Debye temperature, bulk modulus and mean nearest-neighbour distance across crystals of two elements

Here are Debye temperature, bulk modulus and mean nearest-neighbour distance for 8 crystals of two elements. None of these are measured. They were calculated with r2SCAN+D4 in the unnamed plane-wave code.

```
crystal	elastic Debye temperature (K)	bulk modulus (GPa)	mean nearest-neighbour distance (Å)
ZnF2 (Pbcn)	396.0	112	1.9876
BAs (zinc blende)	705.0	144	2.0640
MgS2 (R-3m)	352.4	65	2.2501
CuBr (zinc blende)	171.4	52	2.4366
GaAs (zinc blende)	351.6	75	2.4437
BaS2 (C2/c)	210.7	39	2.4601
InAs (zinc blende)	248.6	59	2.6357
Bi5Sb3 (R3m)	152.0	35	3.0006
```

Crystals with a higher bulk modulus mostly have a smaller mean nearest-neighbour distance. Compare BAs with ZnF2. BAs has the higher bulk modulus: 144 GPa against 112 GPa. Its mean nearest-neighbour distance is larger, though: 2.0640 Å against 1.9876 Å.